We calculated the distance to the site's neighbours, substitution energy and change in volume per atom of 10 point defects in crystals that contain germanium with PET-MAD-S 1.6. The calculations were run in UPET 0.3.1. The results are in the table.

\begin{tabular}{lrrrrr}
\hline
crystal & crystal structure & defect & mean distance to neighbours (Å) & substitution energy (eV) & change in volume (\%) \\
\hline
SiGeO4 & Cmmm & Ga-doped, cell of 24 atoms & 1.93 & 1.4 & 1.6 \\
Si3GeC2 & I-4m2 & B-doped, cell of 30 atoms & 1.98 & -0.2 & 1.3 \\
Si3Ge5 & P-43m & N-doped, cell of 32 atoms & 2.11 & 2.0 & -3.5 \\
Ge & P6\_3/mmc & Li-doped, cell of 32 atoms & 2.39 & 1.3 & -0.3 \\
Si5Ge3 & R3m & As-doped, cell of 32 atoms & 2.44 & 0.2 & 0.0 \\
YPt2Ge2 & Cmme & As-doped, cell of 30 atoms & 2.53 & 0.2 & 0.4 \\
SiGe5 & Cm & In-doped, +1.5\% biaxial strain in the (11-20) plane, cell of 24 atoms & 2.58 & 0.2 & 1.2 \\
Si7Ge4Sn & Cm & Sb-doped, cell of 24 atoms & 2.64 & 0.7 & 2.1 \\
SiGeSn & P3m1 & In-doped, cell of 24 atoms & 2.68 & 0.6 & 1.6 \\
WSiGe & Amm2 & In-doped, cell of 24 atoms & 2.77 & 1.1 & 2.0 \\
\hline
\end{tabular}

There is no clear trend between distance to the site's neighbours and substitution energy in this set of crystals. N-doped Si3Ge5 has the highest substitution energy in the table, at 2.0 eV. B-doped Si3GeC2 has the lowest substitution energy, at -0.2 eV.